Crystals of space group P-1: calculated band gap and mean nearest-neighbour distance

Listed below are 14 crystals of space group P-1 with their band gap and mean nearest-neighbour distance, all calculated with PBEsol using SIESTA 5.4.2. These results do not establish that every crystal listed can be synthesised. Some of the crystals are known only from calculations.

```
crystal     band gap (eV)  mean nearest-neighbour distance (Å)
ZrTa8Nb              0.00                               2.8290
Ba2Si3Ge             0.00                               2.6901
NiPd2PtSi4           0.00                               2.3787
BeGaAgS3             2.04                               2.1821
Sr5Sb3O12            0.00                               2.1495
ZnSn3O4              0.84                               2.1060
Sr2CrN3              0.65                               2.0372
Sr5Sb2PO12           0.00                               2.0232
Zr2HfTiO8            2.45                               2.0124
HfSiSn2O8            2.14                               1.9084
HfSiGeSnO8           1.75                               1.8740
HfSi2SnO8            2.36                               1.8276
CaC2                 0.93                               1.7072
MgWH2O5              4.53                               1.5516
```

Crystals with a larger band gap tend to have a smaller mean nearest-neighbour distance. Compared with Sr5Sb2PO12, BeGaAgS3 goes against the tendency. Its band gap is larger (2.04 eV against 0.00 eV), but its mean nearest-neighbour distance is larger (2.1821 Å against 2.0232 Å). The tendency likewise fails for Zr2HfTiO8 and CaC2. With 2.45 eV, Zr2HfTiO8 exceeds CaC2 (0.93 eV) in band gap, yet the mean nearest-neighbour distance of Zr2HfTiO8 (2.0124 Å) is larger than that of CaC2 (1.7072 Å). Of all entries, ZrTa8Nb has the largest mean nearest-neighbour distance (2.8290 Å) and MgWH2O5 the smallest mean nearest-neighbour distance (1.5516 Å).